**Band gaps of crystals that contain iodine**

9 crystals that contain iodine listed. Their band gaps were calculated with GLLB-SC, run in GPAW 26.7.0. Note on geometry. Relaxed earlier with PBE+D3(BJ), a different method. The mean atomic mass column comes from the formula, not from the calculations.

```
crystal    structure  mean atomic mass (u)  band gap (eV)
BiI             C2/m                167.94          1.025
TeI              P-1                127.25          1.240
HfTiI8            P2                124.16          1.746
TiPbI3Cl3         P3                 92.76          2.112
AsI3           P-31m                113.91          2.971
ZrHfI8            P2                128.49          3.005
MgZnI4          P2/m                 99.55          3.034
HfI4            P2/c                137.22          3.236
MgPb3I8         P2/m                138.43          3.911
```

In this table, band gap does not track mean atomic mass in any visible way. Mean atomic mass is almost equal for TeI and ZrHfI8, at 127.25 u and 128.49 u. But band gap is 1.240 eV for TeI and 3.005 eV for ZrHfI8.